### Crystals that contain zinc: band gap and mean nearest-neighbour distance

The table lists band gap and mean nearest-neighbour distance for 7 crystals that contain zinc, calculated at the r2SCAN level with VASP. Mean atomic masses are taken from the formulas rather than computed.

\begin{tabular}{lrrr}
\hline
crystal & mean atomic mass (u) & band gap (eV) & mean nearest-neighbour distance (Å) \\
\hline
Zn3Sb2 (P4\_2/nmc) & 88 & 0.000 & 2.63 \\
Zn5SnTeSe5 (P3m1) & 81 & 0.000 & 2.49 \\
ZnPb5Te6 (C2/m) & 156 & 0.284 & 3.07 \\
ZnCdTeSe (R3m) & 96 & 1.178 & 2.55 \\
ZnAl2SnN4 (Pm) & 37 & 1.239 & 1.92 \\
ZnCd2SeS2 (I-4m2) & 72 & 1.492 & 2.47 \\
Zn2CdSeS2 (I-4m2) & 64 & 1.819 & 2.40 \\
\hline
\end{tabular}

Mean nearest-neighbour distance and mean atomic mass tend to increase together across the table. Compared with ZnCdTeSe, Zn3Sb2 has a larger mean nearest-neighbour distance, 2.63 Å against 2.55 Å, but a lower mean atomic mass, 88 u against 96 u. ZnPb5Te6 has the largest mean nearest-neighbour distance (3.07 Å), ZnAl2SnN4 the smallest (1.92 Å).